# Effective hole mass and minimum direct gap across a set of crystals that contain yttrium

For 9 crystals that contain yttrium, we calculated the effective hole mass and minimum direct gap with PBEsol, running Quantum ESPRESSO. Here is what came out.

```
crystal,structure,hole mass (mₑ),minimum direct gap (eV)
YScSi2O7,C2,2.326,4.949
YSc3O6,R3,1.096,4.350
YAsO4,I4_1/amd,2.796,3.756
Y2O3,P2_1/m,1.167,2.754
YSc3Al2N6,Cm,0.648,2.495
Y3Al5N8,Cm,1.925,2.442
YAlN2,C2,0.462,2.150
YInN2,P-4m2,0.992,1.455
Y2ScInN4,P4mm,0.368,0.340
```

The minimum direct gap is largest for YScSi2O7 and smallest for Y2ScInN4, with values of 4.949 eV and 0.340 eV. Where the effective hole mass is larger, the minimum direct gap is usually larger too.

Y3Al5N8 and YSc3O6 go against this. The effective hole mass of Y3Al5N8 is larger (1.925 mₑ versus 1.096 mₑ), but its minimum direct gap, 2.442 eV, is smaller than the 4.350 eV of YSc3O6. The mean minimum direct gap is 3.952 eV among the 4 crystals that contain oxygen and 1.776 eV among those that don't.